For 7 crystals of space group I4/mcm, the lattice parameter c and birefringence were calculated with PBE in VASP and are given below.

<table>
<tr><th>crystal</th><th>c (Å)</th><th>birefringence, extraordinary less ordinary index</th></tr>
<tr><td>BaZrO3</td><td>8.47</td><td>0.006</td></tr>
<tr><td>SrZrO3</td><td>8.40</td><td>0.031</td></tr>
<tr><td>LuAlO3</td><td>7.37</td><td>0.100</td></tr>
<tr><td>CaTiO3</td><td>7.83</td><td>0.014</td></tr>
<tr><td>LaAlO3</td><td>7.67</td><td>0.035</td></tr>
<tr><td>KHF2</td><td>6.91</td><td>-0.025</td></tr>
<tr><td>SrHfO3</td><td>8.33</td><td>0.030</td></tr>
</table>

LuAlO3 has the highest birefringence in the table (0.100), and KHF2 has the lowest birefringence (-0.025). Lattice parameter c and birefringence show no consistent trend with respect to each other here.